Calculated mean nearest-neighbour distance, maximum atomic spin moment and surface energy for films that contain europium

This page collects calculated mean nearest-neighbour distance, maximum atomic spin moment and surface energy for 8 films that contain europium. The calculations used PBEsol in the unnamed code.

```
crystal           crystal structure   film  mean nearest-neighbour distance (Å)  max. spin moment of an atom (μB)  surface energy (J/m²)
EuIn2Bi2(10-10)               P-3m1  4.6 Å                                 3.05                               6.8                    0.6
EuCd2As2(0001)                P-3m1  7.1 Å                                 2.71                               6.8                    0.5
EuAl2GaAs(11-20)               P3m1  4.2 Å                                 2.62                               6.8                    0.8
EuZn2P2(11-20)                P-3m1  8.0 Å                                 2.47                               6.8                    0.9
EuMnCoAs2(100)                I-4m2  7.9 Å                                 2.42                               6.7                    1.5
EuFe2As2(101)                I4/mmm  7.4 Å                                 2.41                               6.6                    1.5
EuO(110)                  rock salt  3.5 Å                                 2.22                               6.4                    0.9
EuB6(110)                     Pm-3m  5.8 Å                                 1.84                               6.6                    3.1
```

- Of all entries, EuIn2Bi2(10-10) has the largest mean nearest-neighbour distance, 3.05 Å. EuB6(110) has the smallest one, 1.84 Å.
- Where the maximum atomic spin moment is larger, the mean nearest-neighbour distance is usually larger too.
- EuB6(110) breaks the pattern when set beside EuO(110). Its maximum atomic spin moment is larger (6.6 μB against 6.4 μB). Its mean nearest-neighbour distance, however, is smaller (1.84 Å against 2.22 Å).